Results for the density and elastic constant C44 of crystals that contain fluorine

Calculations with r2SCAN in the unnamed plane-wave code gave the density and elastic constant C44 for 8 crystals that contain fluorine, which are tabulated below.

```
crystal    structure  density (g/cm³)  C44 (GPa)
La2AsClF2       P4mm              5.8      31.14
ThNa2F6        P-62m              5.6      27.89
HfSF2         P4/mmm              5.0      26.36
SnSF2         P4/mmm              3.8      24.95
LaH2F         P6/mmm              3.8       4.49
ZrSF2         P4/mmm              3.2      22.97
CaClF         P4/nmm              3.1      33.28
TiSF2         P4/mmm              2.8      37.71
```

The values gave no indication of a clear link between the elastic constant C44 and the density.